### Calculated formation energy and maximum zone-centre phonon frequency without LO shift of crystals that contain aluminium

The formation energy and maximum zone-centre phonon frequency without LO shift shown below were not measured but calculated, with PBEsol in the unnamed plane-wave code, for 14 crystals that contain aluminium.

<table>
<tr><th>crystal</th><th>formation energy (eV/atom)</th><th>max. phonon at Γ, no LO shift (cm⁻¹)</th></tr>
<tr><td>Zn2AlAuTe4 (I-42m)</td><td>-0.32</td><td>309.29</td></tr>
<tr><td>NaMg2AlTe4 (I-42m)</td><td>-0.71</td><td>309.75</td></tr>
<tr><td>AlCu2Ru (P-3m1)</td><td>0.10</td><td>320.36</td></tr>
<tr><td>Ta2AlW (P4_2/mmc)</td><td>-0.10</td><td>324.58</td></tr>
<tr><td>AlRhRuMo (P4mm)</td><td>-0.47</td><td>337.75</td></tr>
<tr><td>Al4CoNiPt2 (Amm2)</td><td>-0.78</td><td>379.47</td></tr>
<tr><td>AlTlCu2SeS3 (P1)</td><td>-0.50</td><td>406.13</td></tr>
<tr><td>Al4GaAs4P (R3m)</td><td>-0.43</td><td>434.58</td></tr>
<tr><td>AlGaS5 (I-4)</td><td>-0.53</td><td>466.16</td></tr>
<tr><td>Ta2Al3Ir (P6_3/mmc)</td><td>-0.56</td><td>545.18</td></tr>
<tr><td>LiAlS2 (P6_3/mmc)</td><td>-1.10</td><td>659.12</td></tr>
<tr><td>AlGaO3 (R3c)</td><td>-2.51</td><td>701.83</td></tr>
<tr><td>LiAlO2 (R-3m)</td><td>-2.79</td><td>715.59</td></tr>
<tr><td>YAl4N5 (C2/m)</td><td>-1.29</td><td>736.55</td></tr>
</table>

Of all the crystals listed, YAl4N5 has the highest maximum zone-centre phonon frequency without LO shift (736.55 cm⁻¹) and Zn2AlAuTe4 the lowest (309.29 cm⁻¹). In most cases, the crystal with the higher maximum zone-centre phonon frequency without LO shift of a pair is also the one whose formation energy is lower, so one property tends to fall as the other rises. We should not expect the rule to hold for every pair. For Al4GaAs4P and NaMg2AlTe4, the maximum zone-centre phonon frequency without LO shift values are 434.58 cm⁻¹ and 309.75 cm⁻¹, so Al4GaAs4P has the higher one, but the formation energy values are -0.43 eV/atom and -0.71 eV/atom, and the formation energy of Al4GaAs4P is higher.